The following table summarises calculated density of states near the Fermi level, maximum atomic spin moment and degree of spin polarisation near the Fermi level for 14 crystals that contain platinum, obtained with LDA (VWN) in FLEUR MaX-R8.1. The crystal structures used here had been relaxed beforehand with PBE. Unlike the other columns, the mean atomic mass does not come from the calculations. It is fixed by the formula of each crystal.

```
crystal             DOS within 0.2 eV of the Fermi level (states/eV per atom)  max. spin moment of an atom (μB)  degree of spin polarisation (%)  mean atomic mass (u)
MnCoPdPt (Pmmm)                                                           1.3                               3.4                             27.6                103.84
FePt3 (Cu3Au type)                                                        1.2                               3.2                             38.4                160.27
FeNi3Pd3Pt (P-4m2)                                                        1.3                               3.1                             63.9                 93.28
Fe3Pd2Pt (P4/mmm)                                                         0.7                               2.9                             54.1                 95.91
FeNi2Pt (P2/m)                                                            1.1                               2.8                             65.0                 92.08
Fe3Ni2Pt (P4/mmm)                                                         0.7                               2.7                             51.2                 80.00
Fe3Pt (Cu3Au type)                                                        1.2                               2.7                             44.7                 90.65
CoAgPdPt (Pmmm)                                                           1.6                               2.0                             73.7                117.08
Co2Cu4PdPt (P4mm)                                                         0.8                               1.8                             52.3                 84.19
Co2NiCu4Pt (P4mm)                                                         0.8                               1.7                             53.8                 78.23
Ni2PdPt (P2/m)                                                            1.7                               0.8                             67.9                104.72
NiPt (R-3m)                                                               1.6                               0.8                             63.6                126.89
Ni3Pt (Cu3Au type)                                                        1.8                               0.7                             62.0                 92.79
Al2CoPt (P4/mmm)                                                          0.5                               0.6                              0.3                 76.99
```

The mean atomic mass and the density of states near the Fermi level broadly rise together. Where the mean atomic mass is higher, the density of states near the Fermi level is usually higher too. A counterexample is provided by FePt3, whose mean atomic mass of 160.27 u is higher than the 92.79 u of Ni3Pt, while its density of states near the Fermi level of 1.2 states/eV per atom is lower than that of Ni3Pt, which is 1.8 states/eV per atom.